## Calculated density, mean nearest-neighbour distance and formation energy of crystals that contain mercury

The table below lists the density, mean nearest-neighbour distance and formation energy of 13 crystals that contain mercury, as calculated with PET-OMat-S in UPET 0.3.1.

| crystal | structure | density (g/cm³) | mean nearest-neighbour distance (Å) | formation energy (eV/atom) |
|---|---|---|---|---|
| In2HgTe4 | Aem2 | 5.94 | 2.8382 | -0.30 |
| HgSn2Te2Se | P3m1 | 7.16 | 3.0699 | -0.23 |
| Zn2CdHgTe2Se2 | Pm | 5.95 | 2.5847 | -0.46 |
| Cd2Hg2SeS3 | Amm2 | 6.05 | 2.5965 | -0.38 |
| Fe3Ni4Hg | Pmmm | 10.13 | 2.5020 | 0.09 |
| NaSrHg2 | Heusler | 7.09 | 3.3890 | -0.38 |
| Hg5Te2S3 | I-4m2 | 7.32 | 2.6937 | -0.12 |
| Na4Li8Hg3Pb | Pm-3m | 4.73 | 2.9951 | -0.22 |
| MgZn3HgS5 | R3m | 4.38 | 2.3883 | -0.78 |
| MgHgSe2 | P3m1 | 5.51 | 2.6360 | -0.71 |
| Mn2HgPb | P4/mmm | 10.52 | 2.9304 | 0.40 |
| CdHg2C3N6 | C2/m | 6.08 | 1.5413 | 0.29 |
| Zn2Hg2TeSe3 | Fmm2 | 6.53 | 2.5804 | -0.40 |

Of the crystals listed, Mn2HgPb has the highest density (10.52 g/cm³), while MgZn3HgS5 has the lowest density (4.38 g/cm³). If the crystals are compared pairwise, the one with the higher density mostly also has the higher formation energy. The trend does not hold for Zn2Hg2TeSe3 and Na4Li8Hg3Pb: although Zn2Hg2TeSe3 has the higher density of the two (6.53 g/cm³ against 4.73 g/cm³), its formation energy of -0.40 eV/atom is lower than the -0.22 eV/atom of Na4Li8Hg3Pb.